Calculated substitution energy and distance to the site's neighbours of point defects in crystals that contain aluminium

For 11 point defects in crystals that contain aluminium, the table lists the substitution energy and distance to the site's neighbours as computed with SevenNet-0. I ran all calculations in SevenNet 0.13.0.

| crystal | crystal structure | defect | substitution energy (eV) | mean distance to neighbours (Å) |
|---|---|---|---|---|
| AlInCdO4 | Imma | Ga-doped, cell of 28 atoms | −0.64 | 1.97 |
| TiAl | WC type | Si-doped, cell of 36 atoms | −0.50 | 2.81 |
| Al5BP2N4 | P3m1 | S-doped, cell of 48 atoms | −0.01 | 2.01 |
| ZnAl2O4 | spinel | Li-doped, cell of 28 atoms | 0.42 | 1.98 |
| Al4CuPt | R-3m | Si-doped, cell of 24 atoms | 0.44 | 2.75 |
| AlRu | CsCl type | W-doped, cell of 32 atoms | 0.45 | 2.61 |
| Al4CuRu | R-3m | Cd-doped, cell of 24 atoms | 0.74 | 2.65 |
| AlCu3 | Cu3Au type | Sn-doped, cell of 32 atoms | 0.90 | 2.72 |
| Zn2Al3GaO8 | R-3m | F-doped, cell of 28 atoms | 1.13 | 2.15 |
| AlIn2SbAs2 | P3m1 | Si-doped, cell of 24 atoms | 1.14 | 2.60 |
| Al5InN6 | P3m1 | Mg-doped, cell of 48 atoms | 2.30 | 2.05 |

Mg-doped Al5InN6 shows the highest substitution energy in the table, 2.30 eV, while Ga-doped AlInCdO4 shows the lowest, −0.64 eV. Sorting the crystals by substitution energy reveals no clear pattern in the distance to the site's neighbours. For F-doped Zn2Al3GaO8 and Si-doped AlIn2SbAs2, the distances to the site's neighbours (2.15 Å and 2.60 Å) differ clearly, although the substitution energies (1.13 eV and 1.14 eV) are nearly the same. Here the defects carry no charge, and atoms removed or added are exchanged with the pure elements.